The following table gives calculated values of outward shift of the neighbours and maximum shift of a host atom for 16 point defects in crystals that contain silicon. All values were obtained with Tersoff in LAMMPS 22 Jul 2025.

```
crystal  crystal structure                                                                                                 defect  mean outward shift of neighbours (Å)  max. shift of a host atom (Å)
SiC                  I-4m2                                    Si vacancy, +1% biaxial strain in the (001) plane, cell of 31 atoms                                  0.40                           0.40
Si7C                  Amm2                                                                     Si-on-C antisite, cell of 32 atoms                                  0.34                           0.38
Si5Ge3                Pmm2                    Ge vacancy (site 1 of 2), +1.5% biaxial strain in the (001) plane, cell of 31 atoms                                  0.22                           0.23
Si3Ge                   Cm                                                             Ge vacancy (site 2 of 2), cell of 31 atoms                                  0.14                           0.81
SiGe7                 C2/m                                                             Ge vacancy (site 4 of 5), cell of 31 atoms                                  0.13                           0.18
SiGe3                P-4m2                                                            Ge vacancy (next to 4 Ge), cell of 31 atoms                                  0.12                           0.12
Si2Ge                   Cm                                                   Ge vacancy (next to 2 Ge and 2 Si), cell of 23 atoms                                  0.12                           0.18
SiGe2                 P3m1                                                      Ge-on-Si antisite (site 2 of 4), cell of 36 atoms                                  0.04                           0.04
SiGe                  P3m1                                                      Ge-on-Si antisite (site 2 of 4), cell of 32 atoms                                  0.03                           0.03
Si7Ge                  R3m                                                      Ge-on-Si antisite (site 1 of 7), cell of 32 atoms                                  0.03                           0.04
Si5Ge                 P2/m                                                                    Si-on-Ge antisite, cell of 24 atoms                                 −0.03                           0.04
SiGe5                 Imm2  Si-on-Ge antisite (next to 2 Ge and 2 Si), −0.75% biaxial strain in the (001) plane, cell of 54 atoms                                 −0.03                           0.03
Si5Ge9                 R3m                                                      Si-on-Ge antisite (site 7 of 9), cell of 42 atoms                                 −0.04                           0.04
Si3Ge5                Pmm2                   Ge vacancy (site 2 of 4), +0.75% biaxial strain in the (100) plane, cell of 31 atoms                                 −0.14                           0.56
SiO2                P3_121                                                                            O vacancy, cell of 26 atoms                                 −0.32                           0.54
Si3Ge7                 R3m                                                             Ge vacancy (site 1 of 7), cell of 29 atoms                                 −0.63                           2.52
```

The table offers no clear connection between the maximum shift of a host atom of a crystal and its outward shift of the neighbours.